Crystals of space group Cm: band gap, effective hole mass and effective electron mass

This table covers 9 crystals of space group Cm. The columns give band gap, effective hole mass and effective electron mass, calculated with mBJ in VASP 6.6.1. The structures used here come from a relaxation with PBEsol. That step came first.

| crystal | band gap (eV) | hole mass (mₑ) | electron mass (mₑ) |
|---|---|---|---|
| AlIn2Sb3 | 0.91 | 0.2 | 0.066 |
| AlIn2As3 | 1.23 | 0.3 | 0.091 |
| AlIn2N3 | 1.60 | 0.5 | 0.196 |
| AlIn2P3 | 2.25 | 0.4 | 0.327 |
| Y2Al3GaN6 | 3.44 | 1.6 | 0.384 |
| Mg2Al3GaO8 | 5.53 | 1.8 | 0.411 |
| K4AgAuSbAs | 1.83 | 2.3 | 0.446 |
| ScAl2InO6 | 5.34 | 4.3 | 0.510 |
| Sc5GaInN7 | 1.71 | 0.9 | 0.539 |

Sorted by effective electron mass, the crystals show a mostly rising effective hole mass. A crystal with a larger effective electron mass usually has a larger effective hole mass. Sc5GaInN7 does not follow this. Its effective electron mass is larger than that of Mg2Al3GaO8, 0.539 mₑ against 0.411 mₑ. Yet its effective hole mass is smaller: 0.9 mₑ against 1.8 mₑ. Of the crystals in the table, 3 contain gallium. Mean effective electron mass of this group: 0.445 mₑ. Mean effective electron mass of the others: 0.273 mₑ. Series with one element moving down a group: AlIn2N3 0.196 mₑ, AlIn2P3 0.327 mₑ, AlIn2As3 0.091 mₑ, AlIn2Sb3 0.066 mₑ. The effective electron mass does not change in one direction throughout.